### Crystals of space group Pm that contain oxygen and their mean nearest-neighbour distance and density

For 11 crystals of space group Pm that contain oxygen, the table gives the mean nearest-neighbour distance and density. The calculations used PBEsol as implemented in VASP. Whether every crystal here can be made is not shown by calculations of this kind. Some of them exist only on paper.

```
crystal	mean nearest-neighbour distance (Å)	density (g/cm³)
ZrNb2Pb3O9	2.1317	8.49
La3LuO6	2.3023	7.54
LaLuY2O6	2.2479	7.09
YIn3O6	2.1744	7.05
ZnHgSe2O8	1.7468	5.84
Zn2AlGa2InO8	1.9401	5.84
BaSrTi2O6	2.0645	5.62
HfGe3O8	1.8096	5.28
WSiC2O8	1.4810	4.63
VMnS2O2	1.9857	4.36
NaCuH2O2	1.3610	3.54
```

- Of all entries, La3LuO6 has the largest mean nearest-neighbour distance (2.3023 Å). NaCuH2O2 has the smallest (1.3610 Å).
- The mean nearest-neighbour distance and the density tend to rise together.
- An exception is VMnS2O2. Its mean nearest-neighbour distance is larger than that of ZnHgSe2O8 (1.9857 Å against 1.7468 Å), but its density is lower: 4.36 g/cm³ against 5.84 g/cm³.